### Values of distance to the site's neighbours, substitution energy and change in volume per atom for gold-doped crystals

The distance to the site's neighbours, substitution energy and change in volume per atom shown here for 10 gold-doped crystals come from MACE-MPA-0 calculations run in MACE 0.3.16.

```
crystal      crystal structure                      defect  mean distance to neighbours (Å)  substitution energy (eV)  change in volume (%)
Ca3Ag3SbAs2              P-62m  Au-doped, cell of 54 atoms                             3.19                    -0.141                -0.067
HgPt5P                  P4/mmm  Au-doped, cell of 28 atoms                             2.92                     0.156                 0.656
Al2NiPt                 I4/mmm  Au-doped, cell of 32 atoms                             2.82                     1.530                 0.664
AlCu3Pt4                I4/mmm  Au-doped, cell of 32 atoms                             2.74                     0.478                 0.556
CoSi2                 fluorite  Au-doped, cell of 24 atoms                             2.54                     2.422                 3.959
YRh2Si2                 I4/mmm  Au-doped, cell of 25 atoms                             2.53                     1.666                 1.000
Zn2CdS3                  I-4m2  Au-doped, cell of 30 atoms                             2.51                     1.734                -0.419
MgSiO3                     R-3  Au-doped, cell of 70 atoms                             2.41                     7.684                 1.941
Mg3ZnO4                   C2/m  Au-doped, cell of 32 atoms                             2.35                     4.560                 2.790
Zn2Al3InO8                  Cm  Au-doped, cell of 28 atoms                             2.25                     4.587                 2.012
```

At 3.19 Å, the distance to the site's neighbours of Au-doped Ca3Ag3SbAs2 is the largest distance to the site's neighbours here. The smallest distance to the site's neighbours is that of Au-doped Zn2Al3InO8, at 2.25 Å. Crystals with a higher substitution energy tend to have a smaller distance to the site's neighbours. Au-doped Al2NiPt and Au-doped AlCu3Pt4 go against the trend. With 1.530 eV against 0.478 eV, Au-doped Al2NiPt has the higher substitution energy, yet its distance to the site's neighbours of 2.82 Å is larger than the 2.74 Å of Au-doped AlCu3Pt4. The mean distance to the site's neighbours is 2.34 Å across the 3 crystals that contain oxygen, compared with 2.75 Å across the others.

These are neutral defects, with energies given for exchange of atoms with the pure elements.